Listed below are 11 crystals that contain ruthenium. For each, the density and volume per atom were obtained by calculation with PBE in VASP.

```
crystal,density (g/cm³),volume per atom (Å³)
Ta2Co3Ru3 (Pmmm),12.98,13.463
Al2Ru3W3Si (P-6),11.64,14.852
Ru2Mo (C2/c),11.43,14.437
Ru3Mo2 (R-3m),11.22,14.652
NbRuPb2O6 (P4/mbm),8.87,13.187
La2AlRu3 (R-3m),8.74,19.261
FeRuSb4 (P2_12_12),8.48,21.014
RuTeSe (P2_13),8.43,20.199
In3Ru (P4_2/mnm),7.99,23.137
Sr2RuSnO6 (P4/mcc),6.20,13.153
Co2RuSi6 (P-3m1),5.27,13.573
```

For the crystals in the table, the density does not follow the volume per atom in any evident way. Density is obtained as the mean atomic mass over the volume per atom. If the former is expressed in u and the latter in Å³, multiplication by 1.6605 converts the result to g/cm³.